The table that follows reports the formation energy, mean nearest-neighbour distance and density of states near the Fermi level of 9 crystals that contain silver, each calculated with LDA in ABINIT 10.8.3.

| crystal | formation energy (eV/atom) | mean nearest-neighbour distance (Å) | DOS within 0.2 eV of the Fermi level (states/eV per atom) |
|---|---|---|---|
| MgAgP (half-Heusler) | -0.214 | 2.5907 | 0.053 |
| MgAgAs (half-Heusler) | -0.255 | 2.6552 | 0.107 |
| MgAgSb (half-Heusler) | -0.274 | 2.7735 | 0.159 |
| MgAgBi (half-Heusler) | -0.171 | 2.8417 | 0.207 |
| Al2CuAg (R3m) | -0.042 | 2.5825 | 0.273 |
| CdAgSb (half-Heusler) | 0.008 | 2.8060 | 0.306 |
| Al4Ag (I4/mmm) | -0.039 | 2.7849 | 0.325 |
| Al3Ag (P4/mmm) | -0.041 | 2.7872 | 0.336 |
| AgMo3 (P4/mmm) | 0.376 | 2.6130 | 0.783 |

The density of states near the Fermi level and the formation energy largely move together, so a higher density of states near the Fermi level mostly comes with a higher formation energy. An exception is MgAgSb: its density of states near the Fermi level is higher than that of MgAgP (0.159 states/eV per atom against 0.053 states/eV per atom), yet its formation energy is lower (-0.274 eV/atom against -0.214 eV/atom).

Another case that runs against the trend involves Al3Ag and CdAgSb. Although the density of states near the Fermi level of Al3Ag is higher (0.336 states/eV per atom versus 0.306 states/eV per atom), its formation energy (-0.041 eV/atom) is lower than that of CdAgSb (0.008 eV/atom). The mean density of states near the Fermi level is 0.132 states/eV per atom among the 4 crystals that contain magnesium and 0.405 states/eV per atom among the rest.